Below are the Young's modulus, minimum optical phonon frequency and bulk modulus of 7 crystals of space group Cm, all calculated in UPET 0.3.1 at the PET-MAD-S 1.6 level.

```
crystal	Young's modulus (GPa)	min. optical phonon at Γ (cm⁻¹)	bulk modulus (GPa)
PtSnTe2S2	51	56	38
Mg2ZnCdTe4	40	37	38
AlGa3Sb2As2	82	54	56
Al3GaSb3P	80	51	56
Ti3NbSi8	241	141	133
Ti2TaNbSi8	236	116	142
Y3Sc2GaN6	251	72	160
```

The minimum optical phonon frequency is highest for Ti3NbSi8, at 141 cm⁻¹, and lowest for Mg2ZnCdTe4, at 37 cm⁻¹. Broadly, minimum optical phonon frequency and Young's modulus rise together, so a higher minimum optical phonon frequency usually means a higher Young's modulus. Compare PtSnTe2S2 and AlGa3Sb2As2: the minimum optical phonon frequency is 56 cm⁻¹ against 54 cm⁻¹, so higher for PtSnTe2S2, but the Young's modulus of PtSnTe2S2, 51 GPa, is lower than the 82 GPa of AlGa3Sb2As2.